# Density and density of states near the Fermi level of crystals that contain lead

The table below lists the density and density of states near the Fermi level of 6 crystals that contain lead, all calculated with rSCAN in GPAW.

| crystal | structure | density (g/cm³) | DOS within 0.2 eV of the Fermi level (states/eV per atom) |
|---|---|---|---|
| PbBi | CsCl type | 11.0 | 0.58 |
| PbBi | WC type | 11.0 | 0.55 |
| PbBi | P4/mmm | 10.9 | 0.49 |
| LiPd2Pb | Heusler | 10.6 | 0.40 |
| GePb | zinc blende | 7.3 | 0.14 |
| GePb | wurtzite | 7.3 | 0.10 |

Of the crystals in the table, PbBi (CsCl type) has the highest density of states near the Fermi level, at 0.58 states/eV per atom, and GePb (wurtzite) has the lowest density of states near the Fermi level, at 0.10 states/eV per atom. The density of states near the Fermi level and the density mostly rise together here. Averaged over the 3 crystals that contain bismuth, the density of states near the Fermi level is 0.54 states/eV per atom. For the rest it is 0.21 states/eV per atom.